MACE-MPA-0+D3(BJ) calculations in MACE give the formation energy and mean nearest-neighbour distance of the 16 crystals that contain niobium listed here. The mean atomic mass follows directly from each formula.

```
crystal,structure,formation energy (eV/atom),mean atomic mass (u),mean nearest-neighbour distance (Å)
Na2NbPO6,R32,-2.081,27,1.7900
LiNbO3,R3c,-2.676,30,1.9341
LiNbO3,R-3c,-2.641,30,1.9770
LiNbO3,R-3,-2.650,30,1.9529
NaNbO3,Amm2,-2.595,33,2.0215
Nb2O5,P2_1/m,-2.656,38,1.8632
YNbO4,P2_1,-3.217,41,2.0375
NbNO,C2/m,-1.716,41,1.9486
Li2NbBiO6,R-3,-2.030,41,1.9886
K2TaNbO6,Pm,-2.772,45,2.1163
Y2TaNbO8,P2,-3.398,48,1.9877
NbN,I4_1md,-1.114,53,2.2177
TaNbCl8,C2,-1.500,56,2.3778
Lu3NbO7,Cmmm,-3.510,66,2.0779
NbTlC2,P6_3mc,0.876,80,2.0918
NbAg3Te3Se,R3m,-0.179,110,2.6177
```

A higher mean atomic mass tends to go with a larger mean nearest-neighbour distance. One exception is Nb2O5. Its mean atomic mass is higher than that of LiNbO3 (R-3c), 38 u against 30 u, but its mean nearest-neighbour distance is smaller, 1.8632 Å against 1.9770 Å. Of all entries, NbAg3Te3Se has the largest mean nearest-neighbour distance (2.6177 Å) and Na2NbPO6 the smallest (1.7900 Å).